The Young's modulus and volume per atom in this table rest on calculations with PBEsol in VASP 6.6.1 and cover 10 crystals of space group I4/mmm.

| crystal | Young's modulus (GPa) | volume per atom (Å³) |
|---|---|---|
| CrN | 366.9 | 8.4 |
| Sc4InN5 | 349.3 | 11.5 |
| CrSi2 | 422.1 | 11.6 |
| ZrCo2Si2 | 295.4 | 13.2 |
| NbSi2 | 331.7 | 14.5 |
| Ti2Cd | 99.8 | 17.6 |
| Sn4PbTe4Se | 69.8 | 30.5 |
| Sr2Hg | 35.3 | 37.0 |
| Cs2Cd2I5Br | 27.6 | 39.6 |
| Ba | 15.6 | 58.0 |

The table shows a tendency for the Young's modulus to be lower when the volume per atom is larger. One exception involves CrSi2 and CrN. The volume per atom of CrSi2 (11.6 Å³) exceeds that of CrN (8.4 Å³), while its Young's modulus (422.1 GPa) is higher than that of CrN (366.9 GPa).